The table lists the ionisation energy, band gap and electron affinity of 11 films that contain nitrogen. All values were calculated with HSE06 in VASP. The structures used here come from an earlier relaxation with PBEsol.

```json
[
  {"crystal": "Sn3N4(0001)", "crystal structure": "P6_3/m", "film": "3.4 Å", "ionisation energy (eV)": 6.854, "band gap (eV)": 2.294, "electron affinity (eV)": 4.560},
  {"crystal": "Al5Ga2In3N10(11-20)", "crystal structure": "–", "film": "8 Å, Ga at the surface", "ionisation energy (eV)": 6.341, "band gap (eV)": 2.472, "electron affinity (eV)": 3.869},
  {"crystal": "AlN(110)", "crystal structure": "rock salt", "film": "7.2 Å", "ionisation energy (eV)": 5.300, "band gap (eV)": 1.910, "electron affinity (eV)": 3.390},
  {"crystal": "Zn2NCl(100)", "crystal structure": "Pna2_1", "film": "9.1 Å", "ionisation energy (eV)": 6.432, "band gap (eV)": 3.051, "electron affinity (eV)": 3.382},
  {"crystal": "Li2SnN2(11-20)", "crystal structure": "P-3m1", "film": "9.8 Å", "ionisation energy (eV)": 5.113, "band gap (eV)": 1.895, "electron affinity (eV)": 3.218},
  {"crystal": "ScAlN2(010)", "crystal structure": "C2/m", "film": "4.5 Å", "ionisation energy (eV)": 4.230, "band gap (eV)": 1.261, "electron affinity (eV)": 2.970},
  {"crystal": "Sc2InN3(001)", "crystal structure": "–", "film": "10 Å, Sc at the surface", "ionisation energy (eV)": 4.193, "band gap (eV)": 1.625, "electron affinity (eV)": 2.567},
  {"crystal": "ScGaN2(11-20)", "crystal structure": "P3m1", "film": "10.1 Å", "ionisation energy (eV)": 5.000, "band gap (eV)": 2.996, "electron affinity (eV)": 2.004},
  {"crystal": "YScInN3(001)", "crystal structure": "–", "film": "10 Å, Y at the surface", "ionisation energy (eV)": 3.257, "band gap (eV)": 1.315, "electron affinity (eV)": 1.942},
  {"crystal": "YScAlN3(11-20)", "crystal structure": "P3m1", "film": "6.4 Å", "ionisation energy (eV)": 3.959, "band gap (eV)": 2.235, "electron affinity (eV)": 1.724},
  {"crystal": "Sr2IN(11-20)", "crystal structure": "R-3m", "film": "7.9 Å", "ionisation energy (eV)": 3.266, "band gap (eV)": 1.638, "electron affinity (eV)": 1.628}
]
```

The electron affinity and the ionisation energy tend to rise together. There may be exceptions. An exception is Al5Ga2In3N10(11-20). Its electron affinity of 3.869 eV is larger than the 3.382 eV of Zn2NCl(100). Its ionisation energy of 6.341 eV is lower than the 6.432 eV of Zn2NCl(100).

5 crystals in the table contain scandium. Their mean electron affinity is 2.241 eV. The mean for the others is 3.341 eV. Sn3N4(0001) has the largest electron affinity, with 4.560 eV. Sr2IN(11-20) has the smallest, with 1.628 eV.